**Calculated mean nearest-neighbour distance and formation energy of crystals of space group I-42m**

Listed below are the mean nearest-neighbour distance and formation energy of 10 crystals of space group I-42m, as calculated using WC and the SIESTA code. The mean atomic mass listed in the table follows from the composition and requires no calculation.

| crystal | mean nearest-neighbour distance (Å) | formation energy (eV/atom) | mean atomic mass (u) |
|---|---|---|---|
| LiScRu2O6 | 1.9961 | -1.725 | 35.00 |
| SrCaZr2O6 | 2.1715 | -3.486 | 40.61 |
| MnCu2SnS4 | 2.3214 | -0.414 | 53.62 |
| NiCu2SnS4 | 2.2445 | -0.330 | 54.09 |
| Cu2HgGeS4 | 2.3164 | -0.354 | 66.07 |
| Cu2HgSnS4 | 2.3491 | -0.355 | 71.83 |
| Cu2HgSiSe4 | 2.3900 | -0.242 | 83.96 |
| Cu2HgSnSe4 | 2.4757 | -0.216 | 95.28 |
| In2HgTe4 | 2.8342 | -0.272 | 134.38 |
| Au2HgSiTe4 | 2.6567 | 0.081 | 141.63 |

The mean nearest-neighbour distance tends to be larger where the mean atomic mass is higher, although the trend is not strict. Not all crystals follow this pattern. The mean atomic mass is higher for NiCu2SnS4 (54.09 u) than for MnCu2SnS4 (53.62 u), whereas the mean nearest-neighbour distance of NiCu2SnS4 (2.2445 Å) is smaller than that of MnCu2SnS4 (2.3214 Å). The mean nearest-neighbour distance is largest for In2HgTe4 (2.8342 Å) and smallest for LiScRu2O6 (1.9961 Å).